We consider here 10 films that contain palladium, whose ionisation energy, surface energy, electron affinity and mean nearest-neighbour distance were computed with PBEsol in the unnamed plane-wave code and are listed in the table that follows.

| crystal | crystal structure | film | ionisation energy (eV) | surface energy (J/m²) | electron affinity (eV) | mean nearest-neighbour distance (Å) |
|---|---|---|---|---|---|---|
| PdSe2(110) | Pa-3 | 4.5 Å | 5.08 | 0.50 | 5.003 | 2.3777 |
| PdS2(010) | Pbca | 8.4 Å | 4.99 | 0.64 | 4.875 | 2.1497 |
| PdPtTe4(010) | P2_1/c | 6.8 Å | 4.89 | 0.33 | 4.678 | 2.6749 |
| PdRuGe2(100) | P2_1 | 4.8 Å | 4.76 | 1.14 | 4.642 | 2.4717 |
| TiPdSi2(010) | Pmc2_1 | 4.8 Å | 4.75 | 1.44 | 4.570 | 2.4106 |
| PdSeS(010) | Pca2_1 | 11.7 Å | 4.46 | 0.60 | 4.422 | 2.2666 |
| TiPdSi(110) | half-Heusler | 8.2 Å | 4.18 | 2.23 | 4.048 | 2.4494 |
| ScPdSb(110) | half-Heusler | 4.4 Å | 4.04 | 1.31 | 3.546 | 2.5696 |
| ThPdSn(110) | half-Heusler | 9.5 Å | 3.47 | 1.47 | 3.357 | 2.7842 |
| K4PdPt(11-20) | R-3m | 10.7 Å | 2.98 | 0.24 | 2.070 | 3.1727 |

Ranking the crystals by ionisation energy gives precisely the ranking by electron affinity, without a single exception. The ionisation energy is highest for PdSe2(110), with 5.08 eV, and lowest for K4PdPt(11-20), with 2.98 eV.